Mean nearest-neighbour distance and band gap of crystals of 5 elements

Below are 13 crystals of 5 elements with their mean nearest-neighbour distance and band gap, calculated with PBEsol using VASP.

```json
[
  {"crystal": "SnPb3TeSe2S (Pmmm)", "mean nearest-neighbour distance (Å)": 2.99, "band gap (eV)": 0.00},
  {"crystal": "CdSnPbTeSe2 (Cm)", "mean nearest-neighbour distance (Å)": 2.91, "band gap (eV)": 0.00},
  {"crystal": "TaNb3In2Ge4Sb2 (I4mm)", "mean nearest-neighbour distance (Å)": 2.74, "band gap (eV)": 0.00},
  {"crystal": "LiCuHgPbTe4 (I-4)", "mean nearest-neighbour distance (Å)": 2.64, "band gap (eV)": 0.00},
  {"crystal": "Al2GaIn5Sb2P6 (Fmm2)", "mean nearest-neighbour distance (Å)": 2.48, "band gap (eV)": 0.34},
  {"crystal": "ZnHgSnSe2S2 (C2)", "mean nearest-neighbour distance (Å)": 2.41, "band gap (eV)": 0.84},
  {"crystal": "Ni2Pd2PtRuSi3 (Amm2)", "mean nearest-neighbour distance (Å)": 2.34, "band gap (eV)": 0.00},
  {"crystal": "Sc4Al2GaInN8 (P2/m)", "mean nearest-neighbour distance (Å)": 2.15, "band gap (eV)": 0.78},
  {"crystal": "Ba2LaTaCu2O8 (P4/mmm)", "mean nearest-neighbour distance (Å)": 2.14, "band gap (eV)": 0.00},
  {"crystal": "Li3AlGa2S3O3 (P1)", "mean nearest-neighbour distance (Å)": 2.01, "band gap (eV)": 2.39},
  {"crystal": "LiHfTiBiO6 (R3)", "mean nearest-neighbour distance (Å)": 2.01, "band gap (eV)": 2.63},
  {"crystal": "Li3AlGa2SO5 (P1)", "mean nearest-neighbour distance (Å)": 1.98, "band gap (eV)": 3.09},
  {"crystal": "ScGa2In3Cu6O12 (P-31m)", "mean nearest-neighbour distance (Å)": 1.90, "band gap (eV)": 0.63}
]
```

On the whole, the mean nearest-neighbour distance drops as the band gap rises, though not in every case. Al2GaIn5Sb2P6 and Ba2LaTaCu2O8 are an exception. Al2GaIn5Sb2P6 has a larger band gap than Ba2LaTaCu2O8 (0.34 eV and 0.00 eV), but a larger mean nearest-neighbour distance (2.48 Å and 2.14 Å). The mean band gap is 2.03 eV among the 4 crystals that contain lithium and 0.29 eV among the others.